Fermi velocity, volume per atom and formation energy computed for crystals of two elements

Calculated values of Fermi velocity, volume per atom and formation energy for 10 crystals of two elements follow. Method: PBE, program: VASP 6.6.1.

| crystal | mean Fermi velocity (×10⁵ m/s) | volume per atom (Å³) | formation energy (eV/atom) |
|---|---|---|---|
| RhMo2 (fluorite) | 3.6 | 17.862 | 0.752 |
| NbCu (WC type) | 4.8 | 15.671 | 0.242 |
| MoH (P4_2/mmc) | 4.9 | 9.532 | 0.170 |
| Co2Cu (CdI2 type) | 3.9 | 11.253 | 0.072 |
| TaMn (Cmmm) | 4.1 | 14.733 | 0.052 |
| RhRu2 (CdI2 type) | 5.2 | 13.889 | 0.048 |
| Li2Cu (R3m) | 8.3 | 14.382 | 0.025 |
| FeNi3 (I4/mmm) | 2.4 | 11.095 | −0.071 |
| V2B (CdI2 type) | 2.9 | 11.465 | −0.182 |
| ScSi (Cmcm) | 4.2 | 18.172 | −0.835 |

The Fermi velocity is highest for Li2Cu at 8.3 ×10⁵ m/s and lowest for FeNi3 at 2.4 ×10⁵ m/s. Knowing the formation energy of an entry says little about its Fermi velocity in this table. 3 entries contain copper. Their Fermi velocity averages 5.7 ×10⁵ m/s, compared with 3.9 ×10⁵ m/s for the others.